**Films with (11-20) faces, surface energy and minimum direct gap from calculation**

The table lists the surface energy and minimum direct gap of 12 films with (11-20) faces, calculated with PBEsol in the unnamed code.

<table>
<tr><th>crystal</th><th>crystal structure</th><th>film</th><th>surface energy (J/m²)</th><th>minimum direct gap (eV)</th></tr>
<tr><td>Mg2BrCl3(11-20)</td><td>P-6m2</td><td>6.5 Å</td><td>0.08</td><td>3.08</td></tr>
<tr><td>KClO3(11-20)</td><td>R3m</td><td>14.3 Å</td><td>0.13</td><td>5.16</td></tr>
<tr><td>Zn2Hg3Te4Se(11-20)</td><td>R3m</td><td>4.4 Å</td><td>0.14</td><td>1.66</td></tr>
<tr><td>Cd2TeSe(11-20)</td><td>P3m1</td><td>6.7 Å</td><td>0.26</td><td>1.72</td></tr>
<tr><td>Zn3Hg2SeS4(11-20)</td><td>R3m</td><td>7.9 Å</td><td>0.29</td><td>1.43</td></tr>
<tr><td>RbCd4As3(11-20)</td><td>R-3m</td><td>4.5 Å</td><td>0.41</td><td>1.04</td></tr>
<tr><td>In4CdSb4S(11-20)</td><td>R3m</td><td>6.8 Å</td><td>0.41</td><td>0.57</td></tr>
<tr><td>MgZnSe2(11-20)</td><td>R3m</td><td>10.2 Å</td><td>0.44</td><td>2.13</td></tr>
<tr><td>SiGe2C(11-20)</td><td>P3m1</td><td>7.0 Å</td><td>0.54</td><td>0.43</td></tr>
<tr><td>AlInP2(11-20)</td><td>P3m1</td><td>6.0 Å</td><td>0.77</td><td>1.35</td></tr>
<tr><td>NaBiO3(11-20)</td><td>R-3</td><td>8.4 Å</td><td>0.93</td><td>0.96</td></tr>
<tr><td>Mg3P2(11-20)</td><td>P-3m1</td><td>10.3 Å</td><td>0.96</td><td>0.82</td></tr>
</table>

In most cases the minimum direct gap is smaller where the surface energy is higher. Compared with In4CdSb4S(11-20), AlInP2(11-20) has a higher surface energy (0.77 J/m² against 0.41 J/m²), while its minimum direct gap is larger (1.35 eV against 0.57 eV).

A further deviation occurs for MgZnSe2(11-20) and Zn3Hg2SeS4(11-20). With surface energy values of 0.44 J/m² and 0.29 J/m², MgZnSe2(11-20) has the higher surface energy, yet its minimum direct gap (2.13 eV) is larger than that of Zn3Hg2SeS4(11-20) (1.43 eV). The surface energy ranges from 0.08 J/m² for Mg2BrCl3(11-20) to 0.96 J/m² for Mg3P2(11-20).